Computed surface energy and mean nearest-neighbour distance for a set of films with (11-20) faces that contain carbon

The table below lists the surface energy and mean nearest-neighbour distance of 16 films with (11-20) faces that contain carbon, calculated with PET-OMat-S in UPET.

```
crystal          crystal structure    film  surface energy (J/m²)  mean nearest-neighbour distance (Å)
TaC(11-20)                 WC type  10.6 Å                    2.3                               2.1782
Si6SnC(11-20)                  R3m  11.2 Å                    0.9                               2.1352
Ge3C(11-20)                  P-6m2   7.2 Å                    0.0                               2.1238
SiGePbC(11-20)                 R3m   5.7 Å                    0.9                               2.0834
TiTaC2(11-20)                 R-3m   6.2 Å                    3.3                               2.0785
ZrTi2CN2(11-20)               P3m1   9.3 Å                    2.6                               2.0727
Hf2CrCN2(11-20)               P3m1   7.9 Å                    2.6                               2.0513
HfTi3CN3(11-20)                R3m   6.2 Å                    2.7                               2.0133
V2C(11-20)               CdI2 type   4.3 Å                    3.3                               1.9619
ZrSiC2(11-20)                  R3m   6.6 Å                    1.2                               1.9273
VInC2(11-20)                   R3m   6.8 Å                    1.4                               1.9222
WSiC2(11-20)                  P3m1   9.3 Å                    1.8                               1.9002
ScBC(11-20)               P6_3/mmc   4.4 Å                    2.0                               1.8818
SnC(11-20)                    P3m1   3.5 Å                    0.7                               1.8483
Si3PbC4(11-20)                P3m1   6.5 Å                    1.1                               1.8284
TaSi2C3(11-20)                P3m1   7.0 Å                    1.2                               1.7982
```

Within this set, the surface energy offers no reliable guide to the mean nearest-neighbour distance. With a mean nearest-neighbour distance of 2.1782 Å, TaC(11-20) stands at the top of the set. TaSi2C3(11-20) stands at the bottom, with 1.7982 Å.